# Calculated maximum atomic spin moment and maximum gap near the Fermi level for point defects in crystals that contain oxygen

This table covers 9 point defects in crystals that contain oxygen. It shows maximum atomic spin moment and maximum gap near the Fermi level. Each value is an RS-DDH result from the unnamed code. Before these calculations, the crystal structures had been relaxed with another method, r2SCAN.

```
crystal   crystal structure                      defect  max. spin moment of an atom (μB)  max. gap near the Fermi level (eV)
AlCuO2             P6_3/mmc  Pt-doped, cell of 32 atoms                              0.28                                1.12
MgTi2O5                Cmcm  Cu-doped, cell of 48 atoms                              0.77                                4.11
ScVO4                I4_1/a  Pb-doped, cell of 24 atoms                              0.28                                2.86
MoO3                 P2_1/c  Ir-doped, cell of 32 atoms                              1.06                                1.42
Ga4GeO8                C2/m  Cd-doped, cell of 26 atoms                              0.29                                2.55
CaGa2O4              spinel  Na-doped, cell of 28 atoms                              0.25                                3.66
Ca2Ga2O5               Ima2  Zn-doped, cell of 36 atoms                              0.19                                3.12
TaInO4                 P2/c  Ge-doped, cell of 24 atoms                              0.40                                3.68
Sr2Ti3O8               C2/m  Sc-doped, cell of 26 atoms                              0.23                                3.71
```

Of all the crystals here, Cu-doped MgTi2O5 has the largest maximum gap near the Fermi level. Its value is 4.11 eV. The smallest maximum gap near the Fermi level is that of Pt-doped AlCuO2, 1.12 eV. No clear link between maximum atomic spin moment and maximum gap near the Fermi level appears here.